Mean nearest-neighbour distance, minimum direct gap, surface energy and electron affinity of films with (110) faces

This table holds the mean nearest-neighbour distance, minimum direct gap, surface energy and electron affinity that I calculated for 6 films with (110) faces. The calculations were done with PBE in SIESTA.

```
crystal        crystal structure    film  mean nearest-neighbour distance (Å)  minimum direct gap (eV)  surface energy (J/m²)  electron affinity (eV)
In2Si2O7(110)               C2/m   5.2 Å                               1.7521                      1.8                    1.0                   5.456
BaWO4(110)              I4_1/amd   8.5 Å                               1.9484                      4.2                    0.5                   2.404
Cs2SiF6(110)               Fm-3m   6.3 Å                               2.0232                      7.0                    0.2                   0.521
InN(110)             zinc blende  14.1 Å                               2.1743                      0.4                    1.3                   4.785
ZnS(110)             zinc blende  15.4 Å                               2.3457                      2.4                    0.5                   3.782
Pb2TeS(110)               P4/mmm   9.5 Å                               3.0267                      0.4                    0.2                   4.019
```

On the whole, a larger electron affinity goes with a higher surface energy in this table. An exception is Pb2TeS(110): its electron affinity (4.019 eV) is larger than that of BaWO4(110) (2.404 eV), yet its surface energy (0.2 J/m²) is lower than that of BaWO4(110) (0.5 J/m²).